## Elastic constant C44, maximum zone-centre phonon frequency without LO shift, Debye temperature and longitudinal speed of sound of crystals that contain phosphorus

For 17 crystals that contain phosphorus, the elastic constant C44, maximum zone-centre phonon frequency without LO shift, Debye temperature and longitudinal speed of sound were calculated with LDA using CP2K 2026.2. The values are given below.

| crystal | structure | C44 (GPa) | max. phonon at Γ, no LO shift (cm⁻¹) | elastic Debye temperature (K) | longitudinal speed of sound (km/s) |
|---|---|---|---|---|---|
| GaBP2 | R3m | 76.3 | 736.84 | 616.5 | 7.7 |
| Al3P2N | I-4m2 | 71.8 | 543.83 | 614.6 | 8.4 |
| GaBP2 | P3m1 | 69.9 | 721.54 | 624.8 | 7.7 |
| GaAlP2 | P-4m2 | 66.8 | 443.15 | 485.9 | 6.9 |
| AlGaPN | R3m | 55.6 | 675.16 | 515.6 | 7.0 |
| Al2InP2N | I-4m2 | 54.4 | 490.21 | 447.5 | 6.5 |
| Al4SbAsP2 | P-42m | 54.0 | 405.27 | 415.1 | 6.2 |
| GaP | wurtzite | 45.3 | 376.72 | 443.1 | 6.2 |
| Ga2AsP | R3m | 45.1 | 361.46 | 387.5 | 5.5 |
| GaAlP2 | P3m1 | 41.2 | 445.32 | 480.2 | 6.9 |
| AlGaInP3 | P3m1 | 39.3 | 444.38 | 402.4 | 6.0 |
| Al4As3P | R3m | 39.1 | 440.45 | 423.8 | 6.3 |
| In4Sb2AsP | I-4 | 34.3 | 307.47 | 229.8 | 4.0 |
| In2SbP | P-4m2 | 33.6 | 286.24 | 238.4 | 4.1 |
| Ga2InBi2P | I-4m2 | 27.9 | 293.22 | 196.9 | 3.5 |
| BiPTe2S | R3m | 25.5 | 286.24 | 217.6 | 3.4 |
| Sn3P4 | P6_3/m | 14.4 | 379.24 | 209.4 | 4.0 |

The lowest elastic constant C44 is obtained for Sn3P4 (14.4 GPa) and the highest elastic constant C44 for GaBP2 (R3m) (76.3 GPa). On the whole, Debye temperature increases along with elastic constant C44: where the elastic constant C44 is higher, the Debye temperature is usually higher too. Exceptions exist, such as Al4SbAsP2 compared with GaAlP2 (P3m1). The elastic constant C44 of Al4SbAsP2 (54.0 GPa) is higher than that of GaAlP2 (P3m1) (41.2 GPa), but its Debye temperature (415.1 K) is lower than 480.2 K. Of the crystals listed, 3 contain nitrogen. Their mean elastic constant C44 is 60.6 GPa, against 43.8 GPa for the remainder.